The table gives distance to the site's neighbours and density of states near the Fermi level of 8 point defects in crystals that contain yttrium. These are calculated values, obtained with PBEsol in the unnamed plane-wave code.

| crystal | crystal structure | defect | mean distance to neighbours (Å) | DOS within 0.4 eV of the Fermi level (states/eV per atom) |
|---|---|---|---|---|
| YSc4N5 | I4/mmm | Cd-doped, cell of 50 atoms | 2.3739 | 0.12 |
| YGa3Pt | I-4m2 | Al-doped, cell of 25 atoms | 2.4839 | 0.39 |
| Y2CS | R-3m | Si-doped, cell of 28 atoms | 2.7157 | 0.21 |
| LaYZn5Pd5 | P3m1 | In-doped, cell of 36 atoms | 2.7501 | 0.43 |
| YP | rock salt | La-doped, cell of 32 atoms | 2.8720 | 0.12 |
| YZrHf2 | Pmm2 | 12.5% W | 3.1601 | 1.04 |
| YAlRu3Si | P-6m2 | Lu-doped, cell of 36 atoms | 3.2914 | 0.92 |
| Th3Y | Cu3Au type | Hf-doped, cell of 32 atoms | 3.4509 | 1.56 |

The trend is positive. Crystals whose density of states near the Fermi level is higher usually show a larger distance to the site's neighbours. Al-doped YGa3Pt and La-doped YP go against this. Al-doped YGa3Pt has the higher density of states near the Fermi level (0.39 states/eV per atom against 0.12 states/eV per atom), yet its distance to the site's neighbours is smaller: 2.4839 Å against 2.8720 Å.